Point defects in crystals that contain nickel: maximum shift of a host atom, defect formation energy and outward shift of the neighbours

Below are the maximum shift of a host atom, defect formation energy and outward shift of the neighbours of 17 point defects in crystals that contain nickel. They were calculated, not measured. The method was PET-OMat-S, and the program was UPET 0.3.1.

| crystal | crystal structure | defect | max. shift of a host atom (Å) | defect formation energy (eV) | mean outward shift of neighbours (Å) |
|---|---|---|---|---|---|
| Al3Ni | Cmmm | Al vacancy (next to 8 Al and 4 Ni), cell of 47 atoms | 1.517 | 0.33 | −0.15 |
| Ni2PtIrSi4 | Pm | Ni-on-Pt antisite, cell of 32 atoms | 0.154 | 0.45 | −0.06 |
| Ni3Pt5Si6Ge2 | Pm | Ni vacancy (site 2 of 3), cell of 31 atoms | 0.296 | 1.45 | −0.05 |
| Fe3Ni | Fm-3m | Fe vacancy (next to 4 Fe and 4 Ni), cell of 31 atoms | 0.037 | 1.50 | −0.03 |
| FeNi4Pd2Pt | Pmm2 | Ni vacancy (site 4 of 4), −0.5% biaxial strain in the (010) plane, cell of 31 atoms | 0.083 | 1.32 | −0.03 |
| CoNi9Pd2 | P4/mmm | Ni vacancy (site 2 of 4), cell of 47 atoms | 0.100 | 1.21 | −0.02 |
| Mg3HfNi8 | R3m | Ni vacancy (site 2 of 4), cell of 35 atoms | 0.040 | 1.50 | −0.02 |
| MnNiP | P-62m | Mn-on-Ni antisite, cell of 27 atoms | 0.030 | −0.13 | −0.02 |
| CoNi2Si6 | P-3m1 | Co-on-Si antisite (next to 3 Co, 1 Ni and 6 Si), cell of 36 atoms | 0.124 | 0.82 | −0.01 |
| BaNi2P4 | I4/mmm | Ba vacancy, cell of 27 atoms | 0.070 | 3.67 | 0.00 |
| TiBeNi2 | P4/mmm | Be-on-Ni antisite, cell of 32 atoms | 0.057 | 0.70 | 0.01 |
| CoNi3Si8 | Pm-3m | Si vacancy, cell of 23 atoms | 0.094 | 1.48 | 0.02 |
| Ni2Pt | CdI2 type | Pt-on-Ni antisite, cell of 27 atoms | 0.087 | −0.24 | 0.04 |
| NiRhAs | P4/nmm | Rh-on-Ni antisite, cell of 24 atoms | 0.060 | 0.20 | 0.04 |
| Al4Ni3Pt | P4/mmm | Pt-on-Al antisite (13-fold site), cell of 32 atoms | 0.159 | 0.71 | 0.06 |
| NiSi | P2_13 | Ni-on-Si antisite, cell of 32 atoms | 0.212 | −2.23 | 0.15 |
| Ni4As3Se5 | R3 | As-on-Ni antisite (next to 3 As and 3 Se), cell of 24 atoms | 0.204 | 1.68 | 0.19 |

A crystal's maximum shift of a host atom gives no clear hint of its defect formation energy in this set.

All defects are taken as neutral. Atoms are exchanged with the pure elements.